## Results for crystals that contain oxygen: band gaps

For 17 crystals that contain oxygen, the band gaps were calculated with LDA using Elk 10.4.9, and the results are given below. The crystal structures had been relaxed with rev-vdW-DF2 before these calculations. The mean atomic mass was not a result of the calculations. It followed directly from the formula.

```
crystal            band gap (eV)  mean atomic mass (u)
WO2 (P6_3/mmc)             1.032                    72
GeSnO2 (P4mm)              0.718                    56
BaSnO2 (P4mm)              0.825                    72
ZnO (zinc blende)          0.604                    41
PbO (P4/nmm)               1.250                   112
ZnO (P4_2/mnm)             0.720                    41
ZnO (P6_3/mmc)             0.648                    41
Y2Ge2O5 (P-3m1)            0.580                    45
LiInO2 (P4/mmm)            0.000                    38
NiO (I4/mmm)               0.000                    37
LiBiO2 (P4mm)              1.513                    62
CdSnO2 (P4mm)              0.582                    66
SnO (Pmn2_1)               1.371                    67
LiGaO2 (P4mm)              0.000                    27
PbO (Cmce)                 1.622                   112
MgPb3O4 (I4mm)             2.098                    89
Sc2Ge2O5 (P-3m1)           0.964                    35
```

Crystals with a larger band gap mostly had a higher mean atomic mass as well. Sc2Ge2O5 was an exception when compared with Y2Ge2O5. Its band gap was larger, 0.964 eV against 0.580 eV, and yet its mean atomic mass was lower, 35 u against 45 u.